The mean nearest-neighbour distance and lattice parameter c of the 7 crystals of space group R3c in the following table are calculated values, obtained with PBE+D3(BJ) as implemented in VASP 6.6.1.

```json
[
  {"crystal": "ZnGeS3", "mean nearest-neighbour distance (Å)": 2.343, "c (Å)": 16.551},
  {"crystal": "AlBiO3", "mean nearest-neighbour distance (Å)": 1.981, "c (Å)": 13.274},
  {"crystal": "AlGaS3", "mean nearest-neighbour distance (Å)": 2.371, "c (Å)": 16.419},
  {"crystal": "ZnSnS3", "mean nearest-neighbour distance (Å)": 2.444, "c (Å)": 17.116},
  {"crystal": "AlGaO3", "mean nearest-neighbour distance (Å)": 1.888, "c (Å)": 13.241},
  {"crystal": "GaBiO3", "mean nearest-neighbour distance (Å)": 2.028, "c (Å)": 13.743},
  {"crystal": "GaInS3", "mean nearest-neighbour distance (Å)": 2.416, "c (Å)": 17.039}
]
```

- The mean nearest-neighbour distance and the lattice parameter c tend to rise together: where the mean nearest-neighbour distance is larger, the lattice parameter c is mostly larger too.
- This is not without exceptions. AlGaS3, whose mean nearest-neighbour distance of 2.371 Å is larger than that of ZnGeS3 (2.343 Å), has a lattice parameter c of 16.419 Å, which is smaller than the 16.551 Å of ZnGeS3.
- The mean nearest-neighbour distance ranges from 1.888 Å for AlGaO3 up to 2.444 Å for ZnSnS3.